**Crystals of space group R-3c: volume per atom, density and lattice parameter c**

We calculate the volume per atom, density and lattice parameter c of 6 crystals of space group R-3c with PET-OMAD-S+D3(BJ) in UPET and collect the values in the table below. The mean atomic mass is not a result of the calculations but follows from the formula.

| crystal | volume per atom (Å³) | density (g/cm³) | mean atomic mass (u) | c (Å) |
|---|---|---|---|---|
| CO2 | 14.81 | 1.64 | 14.7 | 12.330 |
| Al2O3 | 8.44 | 4.01 | 20.4 | 12.947 |
| Ga2O3 | 9.58 | 6.50 | 37.5 | 13.370 |
| TaAgO3 | 11.74 | 9.53 | 67.4 | 13.699 |
| Rh2O3 | 10.26 | 8.21 | 50.8 | 13.732 |
| In2O3 | 12.57 | 7.33 | 55.5 | 14.424 |

The table shows a tendency for the lattice parameter c to increase with the mean atomic mass. TaAgO3 breaks the pattern relative to Rh2O3. Its mean atomic mass is higher (67.4 u against 50.8 u), and still its lattice parameter c is smaller (13.699 Å against 13.732 Å). Of all entries, In2O3 reaches the largest lattice parameter c (14.424 Å), while CO2 stays at the smallest (12.330 Å). The lattice parameter c increases steadily along Al2O3 12.947 Å, Ga2O3 13.370 Å, In2O3 14.424 Å, where only one element moves down its group.